### Crystals that contain selenium and their band gap, effective electron mass and effective hole mass

For 8 crystals that contain selenium, the table gives the band gap, effective electron mass and effective hole mass. These values come from calculations with PW91, carried out in VASP. Before these calculations, the structures had been relaxed with a different method, PBEsol. The column for mean atomic mass is determined by the formula alone, not by the calculations.

```
crystal,mean atomic mass (u),band gap (eV),electron mass (mₑ),hole mass (mₑ)
Pb8Te4Se3S (R-3m),152.3,0.413,0.13,0.10
Pb8Te4SeS3 (R-3m),146.4,0.458,0.13,0.11
Cd5Te4Se (R3m),115.1,0.456,0.06,0.15
Cd10Te8SeS (Pm),112.8,0.405,0.06,0.15
ZnCd3Se4 (P3m1),89.8,0.681,0.07,0.20
Mg4Si3GeSe12 (R3),60.1,0.310,0.18,0.56
Zn6Cd2SeS7 (P3m1),57.5,1.398,0.16,0.54
CaSeO4 (P6_222),30.5,3.916,0.59,3.57
```

No crystal in the table exceeds CaSeO4 in effective hole mass, which reaches 3.57 mₑ there, and none falls below Pb8Te4Se3S, at 0.10 mₑ. On the whole, crystals with a larger effective hole mass have a lower mean atomic mass, though there are exceptions. Mg4Si3GeSe12 does not fit this tendency: its effective hole mass is larger than that of Zn6Cd2SeS7 (0.56 mₑ against 0.54 mₑ), yet its mean atomic mass is higher (60.1 u against 57.5 u). Averaged over the 4 crystals that contain tellurium, the effective hole mass comes to 0.13 mₑ. For the remaining crystals the mean is 1.22 mₑ. As a rule, band gaps from PW91 fall below the measured ones.